For 10 crystals of space group C2/m that contain tellurium, the densities were calculated with r2SCAN, using VASP 6.6.1, and are given in the following table. No calculation enters the mean atomic mass, which is given by the formula of each crystal.

| crystal | density (g/cm³) | mean atomic mass (u) |
|---|---|---|
| Sc8TeSe7 | 5.10 | 65.00 |
| Sn4Te3Se | 6.28 | 117.08 |
| Sn6Te5Se | 6.29 | 119.10 |
| Cd5HgTe6 | 7.16 | 127.35 |
| Te | 6.48 | 127.60 |
| Cd5PbTe6 | 7.29 | 127.90 |
| GeBiSbTe4 | 7.05 | 130.54 |
| Cd2Pb3Te5 | 7.66 | 148.44 |
| ZnPb5Te6 | 7.81 | 155.58 |
| Pb3Te2Se | 8.01 | 159.30 |

Of all crystals listed, Pb3Te2Se has the highest density (8.01 g/cm³) and Sc8TeSe7 the lowest (5.10 g/cm³). The density and the mean atomic mass tend to rise together across the table.

Of Cd5HgTe6 and Te, it is Cd5HgTe6 that has the higher density (7.16 g/cm³, against 6.48 g/cm³ for Te). Its mean atomic mass, however, is lower: 127.35 u against 127.60 u. Comparing Te with Cd5HgTe6, the heavier atoms of Te would raise its density, but its volume per atom of 32.7 Å³, compared with 29.5 Å³, lowers it by more. The lower density of Te results from this alone. The 4 crystals that contain lead have a mean density of 7.69 g/cm³. For the remaining crystals the mean is 6.39 g/cm³.